For 16 crystals of two elements, the densities of states at the Fermi level were calculated with PBEsol, using FLEUR, and the results are collected in the following table. The structures used here are those obtained from a previous relaxation with PBE. Unlike the other quantities, the mean atomic mass is not calculated but derived from the chemical formula.

```
crystal    structure  mean atomic mass (u)  DOS at the Fermi level (states/eV per atom)
NbN        rock salt                  53.5                                          0.4
TaNb            Cmmm                 136.9                                          1.4
MgCd3       P6_3/mmc                  90.4                                          0.3
ZrNb2           Fmmm                  92.3                                          1.6
AlCu7           P2/m                  59.0                                          0.3
PdF2          rutile                  48.1                                          0.8
MgPb            R-3m                 115.8                                          0.3
GaCu7           P2/m                  64.3                                          0.3
CoB             Cmcm                  34.9                                          0.3
NaAu2    cubic Laves                 139.0                                          0.2
TiSi2           Immm                  34.7                                          0.5
YB6            Pm-3m                  22.0                                          0.1
Ge7C           P-43m                  65.1                                          0.1
TaAs2         P6_222                 110.3                                          0.6
CdTe       NiAs type                 120.0                                          0.3
TaV2     cubic Laves                  94.3                                          1.9
```

Separating out the 3 crystals that contain tantalum gives a mean density of states at the Fermi level of 1.3 states/eV per atom for this group and 0.4 states/eV per atom for the others. Within this set of crystals, the mean atomic mass does not appear to depend on the density of states at the Fermi level in any systematic way.